The data set covers 10 crystals that contain magnesium. For each of them it gives the effective hole mass, mean nearest-neighbour distance and minimum direct gap, calculated with PBEsol+U using VASP 6.6.1.

```
crystal,structure,hole mass (mₑ),mean nearest-neighbour distance (Å),minimum direct gap (eV)
Ba3MgP2O,P4/mmm,0.3,2.5572,0.5
SrYbMg4Sb4,P2/m,0.2,2.9254,0.7
BaSrMg4Sb4,P2/m,0.2,2.9771,0.8
Mg2ZnCdO4,P3m1,1.1,1.9806,1.0
MgCd3Se2S2,P3m1,0.4,2.5459,1.0
Mg2ZnCdTe4,P3m1,0.3,2.7290,1.2
Mg4CdSe4S,Imm2,0.5,2.5433,2.0
Mg3Zn3SeS5,P3m1,0.4,2.3532,2.1
MgAs2O6,C2/m,3.0,1.7408,2.5
MgZnO2,P-6m2,1.1,1.9737,2.8
```

A mean effective hole mass of 1.4 mₑ is found for the 4 crystals that contain oxygen, and one of 0.3 mₑ for all others. As a tendency, mean nearest-neighbour distance drops as effective hole mass grows. Entries with a larger effective hole mass generally show a smaller mean nearest-neighbour distance. One exception is Mg4CdSe4S: its effective hole mass is larger than that of Mg3Zn3SeS5 (0.5 mₑ against 0.4 mₑ), yet its mean nearest-neighbour distance is larger, at 2.5433 Å against 2.3532 Å.